We calculated the outward shift of the neighbours, maximum shift of a host atom and density of states near the Fermi level of 9 point defects in crystals that contain nitrogen with PBEsol, using VASP 6.6.1, and collected the results in the table below.

| crystal | crystal structure | defect | mean outward shift of neighbours (Å) | max. shift of a host atom (Å) | DOS within 0.4 eV of the Fermi level (states/eV per atom) |
|---|---|---|---|---|---|
| AlGaAsN | R3m | Ga vacancy, cell of 27 atoms | 0.49 | 0.5 | 0.176 |
| ZrHfCN | R3m | C vacancy, cell of 27 atoms | 0.09 | 0.1 | 0.260 |
| GaInAsN | P3m1 | Ga vacancy, cell of 35 atoms | 0.07 | 0.5 | 0.161 |
| Hf5CN4 | I4/m | N vacancy, cell of 29 atoms | 0.05 | 0.1 | 0.287 |
| Zr2Hf3N5 | Immm | N vacancy (site 2 of 3), cell of 29 atoms | 0.04 | 0.1 | 0.305 |
| Nb7MoN8 | Pmm2 | Nb vacancy (site 5 of 5), cell of 31 atoms | 0.04 | 0.1 | 0.288 |
| WMo3N4 | P-3m1 | Mo-on-W antisite, cell of 32 atoms | 0.01 | 0.0 | 0.417 |
| HfNb3N4 | P-6m2 | N vacancy (next to 6 Nb), cell of 31 atoms | 0.00 | 0.0 | 0.351 |
| TaWMo2N4 | P3m1 | Mo-on-Ta antisite, cell of 32 atoms | −0.01 | 0.0 | 0.333 |

The density of states near the Fermi level and the maximum shift of a host atom mostly move in opposite directions here. A crystal with a higher density of states near the Fermi level usually has a smaller maximum shift of a host atom. For the density of states near the Fermi level, the range runs from 0.161 states/eV per atom for the Ga vacancy in GaInAsN up to 0.417 states/eV per atom for the Mo-on-W antisite in WMo3N4. Among the 3 crystals that contain molybdenum, the mean density of states near the Fermi level comes to 0.346 states/eV per atom. The other crystals reach a mean of 0.257 states/eV per atom.